This entry collects the mean nearest-neighbour distance, band gap and density of 14 crystals that contain oxygen. The values are results of WC calculations performed with GPAW. Unlike the other columns, the mean atomic mass requires no calculation, being fixed by the formula.

```
crystal	structure	mean atomic mass (u)	mean nearest-neighbour distance (Å)	band gap (eV)	density (g/cm³)
Bi2TeO2	I4/mmm	115.51	2.55	0.00	9.658
InAgO2	R-3m	63.67	2.09	0.26	7.233
LaYO3	P-6m2	55.16	2.32	1.80	4.524
SnO2	P4_2/nmc	50.24	2.03	0.99	7.356
K4Br2O	I4/mmm	47.46	2.77	1.12	2.549
BaTiO3	cubic perovskite	46.64	2.16	1.77	6.131
LaYGa2O6	R32	46.33	2.05	3.61	6.666
BaSrTi2O6	P4mm	41.67	2.09	1.82	5.623
ScGa2InO6	P-6m2	39.52	2.00	1.61	5.722
AlGaO3	R3c	28.94	1.89	3.68	5.185
SiGeO4	P6_3	27.45	1.65	4.19	2.715
ZrSi2O6	C2	27.04	1.67	5.28	2.851
ScAlO3	R3c	23.99	1.92	4.74	4.064
CO2	P4_12_12	14.67	1.37	6.59	3.231
```

Taken as a whole, the table shows a smaller band gap for crystals whose density is higher. Compare AlGaO3 and K4Br2O: the density is higher for AlGaO3 (5.185 g/cm³ against 2.549 g/cm³), whereas the band gap of AlGaO3 is larger (3.68 eV against 1.12 eV). This does not follow the tendency.